### Computed density of states near the Fermi level, formation energy and Fermi velocity of crystals of space group R3m that contain carbon

The density of states near the Fermi level, formation energy and Fermi velocity given here for 7 crystals of space group R3m that contain carbon came from PBE calculations run in VASP 6.6.1. The column of mean atomic mass was derived from the chemical formula alone and was not calculated.

```
crystal  DOS within 0.2 eV of the Fermi level (states/eV per atom)  formation energy (eV/atom)  mean Fermi velocity (×10⁵ m/s)  mean atomic mass (u)
HfCrCN                                                       0.456                      -0.765                            3.23                 64.13
HfTiC                                                        0.617                      -0.679                            3.12                 79.46
HfNbSiC                                                      0.692                      -0.583                            3.47                 77.87
NbWCN                                                        0.363                      -0.355                            6.09                 75.69
HfTaC2                                                       0.351                      -0.270                            5.08                 95.87
ZrTaC2                                                       0.384                      -0.233                            4.72                 74.05
TiTaC2                                                       0.358                      -0.206                            4.84                 63.21
```

A higher density of states near the Fermi level tended to go with a lower Fermi velocity in this table. An example that did not follow was HfNbSiC against HfCrCN. The density of states near the Fermi level was 0.692 states/eV per atom for HfNbSiC and 0.456 states/eV per atom for HfCrCN, yet the Fermi velocity of HfNbSiC (3.47 ×10⁵ m/s) was higher than that of HfCrCN (3.23 ×10⁵ m/s).